Calculated mean nearest-neighbour distance and effective electron mass for sheets that contain zinc

The data cover 6 sheets that contain zinc. For each one the table gives the mean nearest-neighbour distance and effective electron mass. We calculated them with PBEsol, using GPAW 26.7.0.

| crystal | mean nearest-neighbour distance (Å) | electron mass (mₑ) |
|---|---|---|
| ZnBiSbTe4 | 2.93 | 0.2 |
| ZnSnTe2 | 2.69 | 0.3 |
| ZnSnSe2 | 2.54 | 0.4 |
| ZnHgBr4 | 2.65 | 0.4 |
| ZnSnS2 | 2.42 | 0.5 |
| ZnSnBr6 | 2.60 | 1.0 |

In most cases, the effective electron mass is smaller where the mean nearest-neighbour distance is larger. This is a tendency, not a rule. ZnSnBr6 is an exception. Its mean nearest-neighbour distance is larger than that of ZnSnSe2 (2.60 Å against 2.54 Å). Yet its effective electron mass is larger: 1.0 mₑ against 0.4 mₑ. ZnSnBr6 has the largest effective electron mass in the table, 1.0 mₑ. ZnBiSbTe4 has the smallest effective electron mass, 0.2 mₑ.